## Exercise: longitudinal speed of sound, Debye temperature and bulk modulus of crystals of space group Pmma

Below are 11 crystals of space group Pmma. Their longitudinal speed of sound, Debye temperature and bulk modulus were computed at the SevenNet-l3i5 level with SevenNet.

| crystal | longitudinal speed of sound (km/s) | elastic Debye temperature (K) | bulk modulus (GPa) |
|---|---|---|---|
| CrFeTe2 | 3.59 | 258.1 | 50.5 |
| Fe2CoNi | 6.11 | 425.9 | 220.3 |
| HfRuSi2 | 5.02 | 335.6 | 147.2 |
| Sr2SiGeO6 | 7.63 | 668.2 | 180.9 |
| TiSiO4 | 8.82 | 465.5 | 108.4 |
| CaScAl4 | 6.34 | 425.1 | 65.4 |
| HfPdSi2 | 4.49 | 284.3 | 118.9 |
| YScAl4 | 6.17 | 410.8 | 81.1 |
| WMoN2 | 6.47 | 499.3 | 348.4 |
| SiSn | 4.53 | 257.5 | 59.4 |
| TaNbC2 | 6.82 | 544.9 | 309.5 |

Next we compare the Debye temperature with the bulk modulus. Crystals with a higher Debye temperature mostly have a higher bulk modulus as well. CaScAl4 and HfPdSi2 run against this tendency. Although CaScAl4 has the higher Debye temperature (425.1 K, compared with 284.3 K for HfPdSi2), its bulk modulus of 65.4 GPa is lower than the 118.9 GPa of HfPdSi2. The highest bulk modulus in the table belongs to WMoN2, at 348.4 GPa. The lowest belongs to CrFeTe2, at 50.5 GPa. For Fe2CoNi and CaScAl4, the Debye temperature is almost the same, at 425.9 K and 425.1 K. The bulk modulus is clearly different. It is 220.3 GPa for Fe2CoNi and 65.4 GPa for CaScAl4.